For this exercise I calculated the band gaps of 10 crystals of space group Cm with mTASK, running VASP 6.6.1, and collected the results in the table below. For the structures themselves I relied on a prior relaxation with r2SCAN. I did not calculate the mean atomic mass. It comes directly from the chemical formula.

| crystal | band gap (eV) | mean atomic mass (u) |
|---|---|---|
| Pb4Se5S3 | 0.19 | 110.0 |
| Pb4Se3S5 | 0.40 | 102.2 |
| Al2CoPd6 | 0.00 | 83.5 |
| CdCu2SnSe3S | 0.47 | 78.4 |
| CdCu2SnSeS3 | 0.72 | 66.7 |
| Al4CoPd4 | 0.00 | 65.8 |
| ZnCdO2 | 1.34 | 52.4 |
| YScIn2N4 | 2.03 | 52.4 |
| ScAlIn2N4 | 2.51 | 44.7 |
| GaAlN2 | 4.20 | 31.2 |

I see a tendency for mean atomic mass and band gap to move in opposite directions, with some exceptions. There are exceptions, such as Pb4Se3S5 and Al4CoPd4: Pb4Se3S5 has the higher mean atomic mass (102.2 u against 65.8 u), yet its band gap is larger (0.40 eV against 0.00 eV). Averaged over the 3 crystals that contain nitrogen, the band gap is 2.91 eV, against 0.45 eV for the rest.